Comparison of crystals that contain nitrogen by calculated density, formation energy and effective hole mass

The table collects the calculated density, formation energy and effective hole mass of 7 crystals that contain nitrogen, obtained with LAK as implemented in VASP.

| crystal | structure | density (g/cm³) | formation energy (eV/atom) | hole mass (mₑ) |
|---|---|---|---|---|
| AlBAsN | R3m | 4.2 | -0.634 | 0.303 |
| AlGaIn4N6 | P3 | 6.2 | -0.458 | 0.350 |
| ScZnAlSnN4 | Pm | 4.9 | -0.851 | 0.592 |
| Y6ScInN8 | R-3m | 5.8 | -1.666 | 0.742 |
| Sc2Ga2InN5 | R-3m | 6.2 | -0.844 | 0.747 |
| BaZnNF | P4/nmm | 5.9 | -1.734 | 0.964 |
| Y3Al2InN6 | P31m | 4.7 | -1.256 | 2.827 |

An inverse relation between effective hole mass and formation energy is seen: the crystals with a larger effective hole mass mostly show a lower formation energy. An exception to this tendency is provided by AlGaIn4N6 and AlBAsN: AlGaIn4N6 has the larger effective hole mass of the two (0.350 mₑ against 0.303 mₑ), yet its formation energy (-0.458 eV/atom) is higher than that of AlBAsN (-0.634 eV/atom).

Calculations of this kind do not show whether all of these crystals can be made, and some of them exist only on paper.